The table below gives the mean nearest-neighbour distance and formation energy of 14 crystals that contain zirconium. All values come from LDA calculations carried out in SIESTA 5.4.2.

```
crystal,mean nearest-neighbour distance (Å),formation energy (eV/atom)
ZrSiGe2O8 (Cmm2),1.846,-2.60
ZrHfTiNbO8 (P2),1.980,-3.53
CaLi2ZrO4 (P-3m1),2.062,-2.98
ZrTa5CN5 (P3m1),2.174,-1.62
Sr2ZrNbO6 (P4/mmm),2.178,-3.55
Zr3N (P6_322),2.234,-1.25
BaZr2PbO6 (P4/mmm),2.237,-3.31
ZrTiI2N2 (Pmm2),2.313,-1.95
Zr2PC (P4/mmm),2.472,-0.99
Sc2ZrAs2S2 (Pmmm),2.571,-1.52
ZrSe2 (Pa-3),2.679,-1.13
ZrRh3 (Cu3Au type),2.748,-0.72
Zr3Au (Pm-3n),2.783,-0.41
Zr3Hg (Pm-3n),2.812,-0.38
```

On the whole, the formation energy grows with the mean nearest-neighbour distance, although the trend admits exceptions. Sr2ZrNbO6 and ZrSiGe2O8 depart from the trend. With a mean nearest-neighbour distance of 2.178 Å, Sr2ZrNbO6 exceeds ZrSiGe2O8 (1.846 Å), yet the formation energy of Sr2ZrNbO6, -3.55 eV/atom, is lower than that of ZrSiGe2O8, -2.60 eV/atom. A comparison of BaZr2PbO6 with ZrTa5CN5 gives one more exception. The mean nearest-neighbour distance is larger for BaZr2PbO6 (2.237 Å) than for ZrTa5CN5 (2.174 Å), but the formation energy is lower for BaZr2PbO6 (-3.31 eV/atom) than for ZrTa5CN5 (-1.62 eV/atom). For Zr3N the mean nearest-neighbour distance is 2.234 Å, for BaZr2PbO6 it is 2.237 Å, almost the same. The formation energy, in contrast, differs clearly: -1.25 eV/atom and -3.31 eV/atom. Zr3Hg shows the highest formation energy in the table (-0.38 eV/atom), while Sr2ZrNbO6 shows the lowest (-3.55 eV/atom). For the 5 crystals that contain oxygen, the formation energy averages -3.19 eV/atom. The remaining crystals average -1.11 eV/atom.